Listed below are 8 crystals of four elements with their transverse speed of sound, elastic constant C44 and mean nearest-neighbour distance, as computed with MACE-MPA-0 in MACE.

| crystal | structure | transverse speed of sound (km/s) | C44 (GPa) | mean nearest-neighbour distance (Å) |
|---|---|---|---|---|
| Zn2CdCu2O5 | R3m | 2.061 | 18.29 | 2.01 |
| ScRuBi2O6 | P4/mmm | 2.574 | 40.10 | 2.16 |
| Cd2MoSiO6 | Fm-3m | 2.716 | 47.01 | 2.00 |
| CaBe6CdS8 | P-42m | 2.883 | 17.62 | 2.22 |
| AlCoBi2O6 | P4/mmm | 3.077 | 88.68 | 2.06 |
| Ti3Co3SiGe2 | P-6 | 3.270 | 106.65 | 2.42 |
| LaAlGa2O6 | R3 | 3.280 | 50.49 | 1.99 |
| TiVCN | P3m1 | 5.095 | 115.34 | 2.08 |

In general, the elastic constant C44 is higher where the transverse speed of sound is higher. Contrary to this tendency, the elastic constant C44 of CaBe6CdS8 (17.62 GPa) is lower than that of ScRuBi2O6 (40.10 GPa), even though the transverse speed of sound of CaBe6CdS8 (2.883 km/s) is higher than that of ScRuBi2O6 (2.574 km/s). TiVCN has the highest elastic constant C44 in the table, 115.34 GPa. The lowest value, 17.62 GPa, belongs to CaBe6CdS8. The 3 crystals in the table that contain cadmium differ in mean elastic constant C44 from the others: 27.64 GPa compared with 80.25 GPa. Ti3Co3SiGe2 and LaAlGa2O6 have nearly the same transverse speed of sound (3.270 km/s and 3.280 km/s) but clearly different values of elastic constant C44 (106.65 GPa and 50.49 GPa).